For 13 crystals of space group Fmm2, the table lists the density, band gap and mean nearest-neighbour distance as computed with LDA. I ran all calculations in CP2K. With LDA, calculated band gaps generally come out below the measured ones.

| crystal | density (g/cm³) | band gap (eV) | mean nearest-neighbour distance (Å) |
|---|---|---|---|
| BSb | 5.0 | 0.0 | 2.1136 |
| BAs | 3.9 | 0.0 | 1.9253 |
| Na3SbAs2Cl2 | 3.8 | 0.0 | 2.7289 |
| SiGe4Sn3 | 5.5 | 0.0 | 2.4827 |
| Zn8SeS7 | 4.8 | 0.0 | 2.3926 |
| AlGaIn2As2P2 | 4.8 | 0.7 | 2.4329 |
| B8SbN7 | 3.1 | 0.8 | 1.5087 |
| Al3BAs2P2 | 3.4 | 0.9 | 2.1597 |
| AlGa3As2P2 | 4.4 | 1.3 | 2.3740 |
| B8AsN7 | 2.8 | 1.8 | 1.4829 |
| B8PN7 | 2.3 | 2.0 | 1.4741 |
| Si3SnO8 | 2.4 | 3.8 | 1.6208 |
| Si3CO8 | 2.0 | 6.6 | 1.4966 |

I find the largest mean nearest-neighbour distance for Na3SbAs2Cl2 and the smallest for B8PN7, at 2.7289 Å and 1.4741 Å respectively. A higher density mostly goes along with a larger mean nearest-neighbour distance in this set. An exception: BSb has a higher density than Na3SbAs2Cl2 (5.0 g/cm³ against 3.8 g/cm³), yet its mean nearest-neighbour distance of 2.1136 Å is smaller than the 2.7289 Å of Na3SbAs2Cl2. The series B8PN7 1.4741 Å, B8AsN7 1.4829 Å, B8SbN7 1.5087 Å shows a steady rise in mean nearest-neighbour distance from one member to the next.